### Distance to the site's neighbours and change in volume per atom: results for point defects in crystals that contain tellurium

For 8 point defects in crystals that contain tellurium, we calculated distance to the site's neighbours and change in volume per atom with PET-OMat-S in UPET. The results are in the table.

| crystal | crystal structure | defect | mean distance to neighbours (Å) | change in volume (%) |
|---|---|---|---|---|
| Mg4TeSe3 | Cm | 8.33% Sb, −1.5% biaxial strain in the (001) plane | 2.7127 | 1.3 |
| LiInTe2 | I-42d | Pb-doped, cell of 32 atoms | 3.1357 | 3.6 |
| PdTe2 | Pa-3 | 12.5% Br | 2.9053 | -0.5 |
| Cs2MnTe2 | C2/c | Rb-doped, cell of 30 atoms | 4.0278 | -0.7 |
| Bi2TeO2 | I4/mmm | 5.56% P | 2.6492 | 3.5 |
| GeTe | R3m | 25% Sb | 3.0768 | 4.3 |
| K2MnTe2 | Ibam | 25% Sb | 2.6709 | -0.4 |
| BeTe | zinc blende | Si-doped, cell of 54 atoms | 2.7175 | 1.7 |

The largest distance to the site's neighbours is found for Rb-doped Cs2MnTe2 (4.0278 Å), the smallest distance to the site's neighbours for Bi2TeO2 with 5.56% P (2.6492 Å). We see no clear link between the change in volume per atom and the distance to the site's neighbours here.